Collected below are the elastic constant C33, mean nearest-neighbour distance and elastic constant C44 of 7 crystals that contain aluminium, obtained from PET-OMat-S calculations carried out with UPET.

<table>
<tr><th>crystal</th><th>C33 (GPa)</th><th>mean nearest-neighbour distance (Å)</th><th>C44 (GPa)</th></tr>
<tr><td>SrAlGaSe4 (P4/nbm)</td><td>80.28</td><td>2.55</td><td>15</td></tr>
<tr><td>AlGaNi2Cu2Ru2 (P4mm)</td><td>233.12</td><td>2.51</td><td>113</td></tr>
<tr><td>NbAl2Ir (I-4m2)</td><td>248.81</td><td>2.75</td><td>59</td></tr>
<tr><td>Ti2Al3AgRu4 (P4mm)</td><td>163.99</td><td>2.61</td><td>79</td></tr>
<tr><td>Al2SbP (P-4m2)</td><td>97.09</td><td>2.49</td><td>43</td></tr>
<tr><td>TaAl6W (P4/mmm)</td><td>151.95</td><td>2.77</td><td>90</td></tr>
<tr><td>BaSrAl7Ge (P4mm)</td><td>96.81</td><td>2.82</td><td>22</td></tr>
</table>

Broadly speaking, elastic constant C44 and elastic constant C33 move together: the crystals whose elastic constant C44 is higher mostly show a higher elastic constant C33. Counter to this trend, the elastic constant C44 of TaAl6W (90 GPa) is higher than that of NbAl2Ir (59 GPa), and yet the elastic constant C33 of TaAl6W (151.95 GPa) is lower than that of NbAl2Ir (248.81 GPa).